In the table below are the transverse speed of sound, shear modulus, formation energy and elastic constant C12 of 14 crystals of two elements. These values were not taken from elsewhere but calculated by us with PET-OMat-S in UPET.

<table>
<tr><th>crystal</th><th>transverse speed of sound (km/s)</th><th>shear modulus (GPa)</th><th>formation energy (eV/atom)</th><th>C12 (GPa)</th></tr>
<tr><td>FeNi2 (I4/mmm)</td><td>3.099</td><td>83</td><td>-0.0524</td><td>40</td></tr>
<tr><td>ZrCu (CsCl type)</td><td>1.791</td><td>24</td><td>-0.1196</td><td>108</td></tr>
<tr><td>ZrZn2 (cubic Laves)</td><td>2.765</td><td>55</td><td>-0.3032</td><td>63</td></tr>
<tr><td>CdTe (rock salt)</td><td>1.716</td><td>20</td><td>-0.2857</td><td>23</td></tr>
<tr><td>PtRu5 (P-6m2)</td><td>3.197</td><td>141</td><td>0.0057</td><td>182</td></tr>
<tr><td>ScSb (rock salt)</td><td>2.422</td><td>32</td><td>-0.9314</td><td>23</td></tr>
<tr><td>Zr5Sn3 (P6_3/mcm)</td><td>2.556</td><td>48</td><td>-0.5742</td><td>98</td></tr>
<tr><td>Mg3Sn (P6_3/mmc)</td><td>2.010</td><td>14</td><td>-0.1136</td><td>35</td></tr>
<tr><td>HfRh3 (Cu3Au type)</td><td>2.843</td><td>107</td><td>-0.7457</td><td>172</td></tr>
<tr><td>CoNi3 (I4/mmm)</td><td>3.271</td><td>97</td><td>0.0010</td><td>154</td></tr>
<tr><td>BeNi (CsCl type)</td><td>3.696</td><td>87</td><td>-0.4879</td><td>157</td></tr>
<tr><td>Sn3N4 (I-43d)</td><td>2.617</td><td>43</td><td>0.2757</td><td>79</td></tr>
<tr><td>Co4W (I4/m)</td><td>3.016</td><td>110</td><td>0.0334</td><td>134</td></tr>
<tr><td>Ru2W (P-3m1)</td><td>2.167</td><td>67</td><td>0.2346</td><td>257</td></tr>
</table>

Looking across the table, the shear modulus and the transverse speed of sound mostly move together, so that a higher shear modulus usually comes with a higher transverse speed of sound. The comparison between Co4W and BeNi runs the other way. Although the shear modulus of Co4W is higher, at 110 GPa against 87 GPa, its transverse speed of sound is lower, at 3.016 km/s against 3.696 km/s. Another pair that departs from the tendency is Ru2W and Sn3N4. Although the shear modulus of Ru2W is higher, at 67 GPa compared with 43 GPa, its transverse speed of sound is lower, with 2.167 km/s against 2.617 km/s for Sn3N4. The transverse speed of sound ranges from 1.716 km/s for CdTe up to 3.696 km/s for BeNi. On average, the transverse speed of sound is 3.355 km/s among the 3 crystals that contain nickel, compared with 2.464 km/s among the rest of the table.